Here we give calculated net spin moment per atom and density of states near the Fermi level for 13 crystals that contain oxygen. All values come from r2SCAN+rVV10 runs in VASP. Prior to these calculations, each structure was relaxed using PBEsol.

<table>
<tr><th>crystal</th><th>net moment per atom (μB)</th><th>DOS within 0.2 eV of the Fermi level (states/eV per atom)</th></tr>
<tr><td>Ba2CuTeO6 (I4/mmm)</td><td>0.100</td><td>0.062</td></tr>
<tr><td>Sr2NbRuO6 (P4/mmm)</td><td>0.121</td><td>0.176</td></tr>
<tr><td>Zn2CuO3 (I-4m2)</td><td>0.167</td><td>0.348</td></tr>
<tr><td>HfVO4 (I-4m2)</td><td>0.167</td><td>0.559</td></tr>
<tr><td>SrMnCO2 (P4/mmm)</td><td>0.210</td><td>0.161</td></tr>
<tr><td>TaVO4 (I-4m2)</td><td>0.333</td><td>0.162</td></tr>
<tr><td>Ba2FeWO6 (Fm-3m)</td><td>0.400</td><td>0.208</td></tr>
<tr><td>NdIrO3 (cubic perovskite)</td><td>0.661</td><td>1.317</td></tr>
<tr><td>InFeO3 (R3m)</td><td>0.734</td><td>0.444</td></tr>
<tr><td>ScFeO3 (R3c)</td><td>0.960</td><td>0.336</td></tr>
<tr><td>NdVO3 (cubic perovskite)</td><td>1.000</td><td>1.449</td></tr>
<tr><td>NdMnO3 (cubic perovskite)</td><td>1.400</td><td>1.408</td></tr>
<tr><td>CoO (rock salt)</td><td>1.500</td><td>1.764</td></tr>
</table>

Of all entries, CoO has the largest net spin moment per atom, at 1.500 μB, and Ba2CuTeO6 the smallest, at 0.100 μB. On the whole, entries whose density of states near the Fermi level is higher also show a larger net spin moment per atom. Compare HfVO4 and Ba2FeWO6: HfVO4 has the higher density of states near the Fermi level, 0.559 states/eV per atom against 0.208 states/eV per atom, yet its net spin moment per atom of 0.167 μB is smaller than the 0.400 μB found for Ba2FeWO6.